Below are 11 crystals of space group P-1. Their mean nearest-neighbour distance, density and band gap come from PBEsol calculations carried out in VASP 6.6.1.

| crystal | mean nearest-neighbour distance (Å) | density (g/cm³) | band gap (eV) |
|---|---|---|---|
| NaP3H2O9 | 1.47 | 2.83 | 5.470 |
| Ca2MgAs2H4O10 | 1.56 | 3.51 | 3.928 |
| KLi3GeO4 | 1.93 | 3.24 | 3.594 |
| K4TiO4 | 2.19 | 2.65 | 3.277 |
| Ca2MgSb2H4O10 | 1.64 | 3.91 | 2.700 |
| TiGeSn2O8 | 1.94 | 6.10 | 1.790 |
| Ca2MgBi2H4O10 | 1.69 | 4.91 | 1.390 |
| VCdBiO6 | 1.90 | 6.47 | 0.789 |
| Sr2CrN3 | 2.03 | 4.89 | 0.636 |
| NbMo3 | 2.72 | 10.01 | 0.000 |
| Sr4HfNb3O12 | 2.13 | 6.38 | 0.000 |

Comparing any two crystals, the one with the larger band gap usually has the smaller mean nearest-neighbour distance. For K4TiO4 and VCdBiO6, the band gap is 3.277 eV and 0.789 eV, and the mean nearest-neighbour distance is 2.19 Å and 1.90 Å. Here the crystal with the larger band gap has the larger mean nearest-neighbour distance, against the tendency. Another exception is KLi3GeO4 compared with Ca2MgSb2H4O10. Although KLi3GeO4 has the larger band gap, 3.594 eV against 2.700 eV for Ca2MgSb2H4O10, it has a larger mean nearest-neighbour distance: 1.93 Å against 1.64 Å. The mean nearest-neighbour distance ranges from 1.47 Å for NaP3H2O9 to 2.72 Å for NbMo3.

Band gaps calculated with PBEsol are usually smaller than measured ones.